This memo covers 7 films with (001) faces that contain fluorine. Their surface energy, band gap and electron affinity were calculated with GPAW using PBEsol, and the results are tabulated below.

```
crystal      crystal structure    film  surface energy (J/m²)  band gap (eV)  electron affinity (eV)
RbSO2F(001)             P2_1/m  13.6 Å                  0.068            4.0                     2.2
NaBF4(001)                Cmcm  10.3 Å                  0.123            7.7                     1.5
KF(001)              rock salt  16.0 Å                  0.190            5.4                     0.7
NaF(001)             rock salt   9.3 Å                  0.290            5.8                     1.1
CaF2(001)                 Pnma   7.0 Å                  0.484            6.8                     1.3
SrF2(001)                 Pnma  14.8 Å                  0.542            6.2                     1.0
MgF2(001)               rutile   4.6 Å                  1.123            5.7                     1.8
```

At the top of the range for band gap is NaBF4(001), with 7.7 eV. At the bottom is RbSO2F(001), with 4.0 eV. Comparing band gap with surface energy across the table shows no obvious pattern. NaF(001) and MgF2(001) have nearly the same band gap (5.8 eV and 5.7 eV) but clearly different surface energies (0.290 J/m² and 1.123 J/m²).